**Calculated density of states near the Fermi level and Fermi velocity for crystals of the NiAs type**

Here we compare density of states near the Fermi level and Fermi velocity for 10 crystals of the NiAs type. The values come from calculations with rev-vdW-DF2, run in VASP. The geometry was not relaxed here. That step used PBEsol beforehand. The calculations do not give the mean atomic mass. It follows directly from the formula.

| crystal | DOS within 0.2 eV of the Fermi level (states/eV per atom) | mean atomic mass (u) | mean Fermi velocity (×10⁵ m/s) |
|---|---|---|---|
| TiSe | 0.6 | 63.4 | 2.653 |
| MoN | 0.5 | 55.0 | 7.044 |
| SiGe | 0.3 | 50.4 | 11.931 |
| MoC | 0.4 | 54.0 | 3.804 |
| InGe | 0.5 | 93.7 | 9.930 |
| ZrN | 0.4 | 52.6 | 4.618 |
| MoP | 0.4 | 63.5 | 5.990 |
| MoAs | 0.5 | 85.4 | 5.229 |
| NbN | 0.2 | 53.5 | 4.693 |
| TaGe | 0.5 | 126.8 | 5.271 |

Of all the crystals here, SiGe has the highest Fermi velocity. Its value is 11.931 ×10⁵ m/s. The lowest Fermi velocity is that of TiSe, 2.653 ×10⁵ m/s. Knowing the density of states near the Fermi level of a crystal here does not help predict its Fermi velocity. Split the table in two. The 3 crystals that contain germanium average 9.044 ×10⁵ m/s in Fermi velocity, the others 4.862 ×10⁵ m/s.